## Mean nearest-neighbour distance and surface energy for a set of films that contain cadmium

The table below lists the mean nearest-neighbour distance and surface energy of 13 films that contain cadmium, as calculated with PET-MAD-S 1.6 in UPET.

```
crystal	crystal structure	film	mean nearest-neighbour distance (Å)	surface energy (J/m²)
Hf4CdPt(100)	C2/m	17.3 Å	2.84	2.627
ZnCdSe2(11-20)	P3m1	8.3 Å	2.46	0.305
CdTe(110)	zinc blende	4.6 Å	2.76	0.238
Cd3Hg2Se2S3(11-20)	R3m	6.4 Å	2.52	0.366
Hf4CdPd(100)	C2/m	17.8 Å	2.90	2.786
Cd2HgF6(100)	Immm	3.8 Å	2.25	0.547
Cd2HgSeS2(010)	Cm	4.1 Å	2.49	0.296
Be2CdHgS4(11-20)	P3m1	5.6 Å	2.21	0.225
CdF2(110)	fluorite	3.8 Å	2.22	0.605
Y4CdAs4S(11-20)	R3m	4.5 Å	2.73	0.224
CsCdBr3(10-10)	P6_3/mmc	13.2 Å	2.97	0.112
Cd2SeS(110)	P4/mmm	8.3 Å	2.72	0.335
Cd2HgTe2S(010)	Imm2	6.7 Å	2.67	0.295
```

Comparing the mean nearest-neighbour distance with the surface energy across the table reveals no evident trend. With 2.97 Å, CsCdBr3(10-10) shows the largest mean nearest-neighbour distance of the set, while Be2CdHgS4(11-20), with 2.21 Å, shows the smallest.